The following table gives minimum direct gaps for 11 crystals that contain silicon. The values were obtained with PW91, as implemented in GPAW 26.7.0. All calculations start from structures relaxed with PBE. The mean atomic mass is derived from the composition and does not depend on the calculations.

```
crystal,structure,minimum direct gap (eV),mean atomic mass (u)
SiO2,P6_222,6.0,20
ZrSi2O6,C222,5.3,27
Hf2SiGeO8,R3m,4.5,49
ZrHfSi2O8,I-4,4.4,38
SiGeO4,P2_1,4.0,27
Si3Ge3N8,R3,2.9,30
In2Si2O7,C2/m,2.7,36
Si4Ge,C2/m,0.9,37
Si2SnSe6,C2,0.9,72
SiGe,Cm,0.8,50
OsSi,P2_13,0.5,109
```

As a tendency, the mean atomic mass is lower for the crystals with a larger minimum direct gap. Hf2SiGeO8 and Si3Ge3N8 run against this tendency. The minimum direct gap is 4.5 eV for Hf2SiGeO8 and 2.9 eV for Si3Ge3N8, but the mean atomic mass of Hf2SiGeO8, 49 u, is higher than that of Si3Ge3N8, 30 u. The mean minimum direct gap is 4.5 eV for the 6 crystals that contain oxygen and 1.2 eV for all others.